The table collects calculated lattice parameter a and longitudinal speed of sound for 9 crystals with the half-Heusler structure. The method was PET-OMat-S, and the program UPET 0.3.1.

| crystal | a (Å) | longitudinal speed of sound (km/s) |
|---|---|---|
| VFeSi | 5.462 | 6.982 |
| VNiSi | 5.470 | 6.748 |
| NbNiSi | 5.674 | 6.282 |
| TaNiSi | 5.657 | 5.370 |
| PdRuGe | 5.800 | 5.048 |
| MgCuSb | 6.233 | 4.467 |
| GaInPt | 6.274 | 3.336 |
| MgAuSb | 6.527 | 3.202 |
| InAuSn | 6.743 | 2.751 |

- By and large, the longitudinal speed of sound falls as the lattice parameter a rises in this table, so that a larger lattice parameter a usually means a lower longitudinal speed of sound.
- The tendency has exceptions. One is NbNiSi, which has a larger lattice parameter a than TaNiSi (5.674 Å against 5.657 Å) but a longitudinal speed of sound of 6.282 km/s, higher than the 5.370 km/s of TaNiSi.
- The series VNiSi 5.470 Å, NbNiSi 5.674 Å, TaNiSi 5.657 Å differs in a single element, taken from further down the same group each time, yet the lattice parameter a does not follow a steady trend along it.